The following table gives the Debye temperature, elastic constant C11 and band gap for 7 crystals that contain tin. The values are results of PBEsol calculations run in VASP.

```
crystal     structure  elastic Debye temperature (K)  C11 (GPa)  band gap (eV)
BaSn2           P-3m1                          182.1         72            0.0
YSn3       Cu3Au type                          194.3         80            0.0
MgSnSeC           R3m                          225.4         92            0.0
Cu3Pd3Sn2       P-6m2                          290.3        200            0.0
Be2GeSnP4         I-4                          486.6        139            0.8
GeSn5N8         F-43m                          544.6        284            0.4
Mg2SnO4        spinel                          549.6        203            2.0
```

Among the entries, Mg2SnO4 has the highest Debye temperature, at 549.6 K, and BaSn2 has the lowest Debye temperature, at 182.1 K. Crystals with a higher elastic constant C11 tend to have a higher Debye temperature as well, although the relation is not strict. Against this tendency, Cu3Pd3Sn2 has a higher elastic constant C11 than Be2GeSnP4 (200 GPa and 139 GPa) but a lower Debye temperature (290.3 K and 486.6 K).

The band gaps reported here are from PBEsol, which usually gives smaller values than measurement.